Maximum zone-centre phonon frequency without LO shift, minimum optical phonon frequency, volume per atom and density of crystals that contain cadmium

The table lists 6 crystals that contain cadmium together with their maximum zone-centre phonon frequency without LO shift, minimum optical phonon frequency, volume per atom and density, as calculated with r2SCAN+D3(BJ) in the unnamed code.

| crystal | structure | max. phonon at Γ, no LO shift (cm⁻¹) | min. optical phonon at Γ (cm⁻¹) | volume per atom (Å³) | density (g/cm³) |
|---|---|---|---|---|---|
| HfCdO3 | R-3 | 661.2 | 107.9 | 13.0 | 8.6 |
| CdP2 | Pna2_1 | 470.7 | 56.9 | 23.0 | 4.2 |
| CdHgCl4 | C2/m | 226.4 | 35.6 | 25.3 | 5.0 |
| Al2Cd2Se5 | P-3m1 | 470.0 | 34.8 | 24.3 | 5.1 |
| CdH6C2 | P2_1/c | 3129.1 | 24.2 | 10.0 | 2.6 |
| Cd4Hg2Te3Se3 | P3m1 | 193.6 | 15.9 | 31.6 | 6.4 |

Here the maximum zone-centre phonon frequency without LO shift and the volume per atom put the crystals in exactly opposite orders, without a single swap. None of the other crystals reaches the maximum zone-centre phonon frequency without LO shift of CdH6C2, which is 3129.1 cm⁻¹, and none goes below that of Cd4Hg2Te3Se3, which is 193.6 cm⁻¹.